**Crystals of space group P-4m2 that contain oxygen: effective hole mass, density, effective electron mass and band gap**

VASP 6.6.1 calculations with PBE gave the effective hole mass, density, effective electron mass and band gap of the 7 crystals of space group P-4m2 that contain oxygen set out in the table.

| crystal | hole mass (mₑ) | density (g/cm³) | electron mass (mₑ) | band gap (eV) |
|---|---|---|---|---|
| Hf4SiGeSn2O16 | 1.5 | 7.3 | 0.47 | 3.090 |
| Zr2HfSnO8 | 1.5 | 7.2 | 0.46 | 2.404 |
| Zr2HfGeO8 | 1.4 | 6.9 | 0.36 | 1.005 |
| ZrHfGe2O8 | 1.6 | 6.9 | 0.25 | 0.966 |
| Zr2HfSiO8 | 1.5 | 6.5 | 0.41 | 1.642 |
| Hf2Si4GeSnO16 | 2.2 | 5.9 | 0.46 | 1.438 |
| Y2TaNbO8 | 2.9 | 5.4 | 0.49 | 1.882 |

Where the band gap is larger, the effective electron mass is mostly larger as well, though not in every case. It does not hold for Hf4SiGeSn2O16 against Y2TaNbO8: band gap 3.090 eV against 1.882 eV, but effective electron mass 0.47 mₑ against 0.49 mₑ, so the effective electron mass of Hf4SiGeSn2O16 is smaller. The effective electron mass shows no steady trend down the group in Zr2HfSiO8 0.41 mₑ, Zr2HfGeO8 0.36 mₑ, Zr2HfSnO8 0.46 mₑ, although the rest of the formula stays the same. Measured volumes are usually slightly smaller than those from PBE, so the densities here are probably a touch low.